Using PET-OMat-S in UPET, I worked out the bulk modulus, shear modulus, transverse speed of sound and lattice parameter a for 6 crystals of space group P6mm that contain germanium, and these calculated values make up the table below.

```
crystal     bulk modulus (GPa)  shear modulus (GPa)  transverse speed of sound (km/s)  a (Å)
YHf3Mn3Ge6                 101                 55.6                               2.5   5.64
YTa3Mn3Ge6                 125                 79.7                               2.9   5.47
HfCo6SiGe5                 177                 97.5                               3.3   5.01
ZrCo6SiGe5                 173                 97.6                               3.5   5.03
YV3Mn3Ge6                  136                 97.8                               3.7   5.21
ZrCo6Si5Ge                 194                120.7                               4.2   4.93
```

Every crystal holds the same position in the ranking by transverse speed of sound as in the ranking by shear modulus. Looking at the shear modulus, the two ends of the range are ZrCo6Si5Ge at 120.7 GPa and YHf3Mn3Ge6 at 55.6 GPa. For the 3 crystals that contain silicon, the average shear modulus comes to 105.3 GPa, against 77.7 GPa for the remaining crystals.

Calculations of this kind do not show whether all of these crystals can actually be made, and some of them exist only on paper.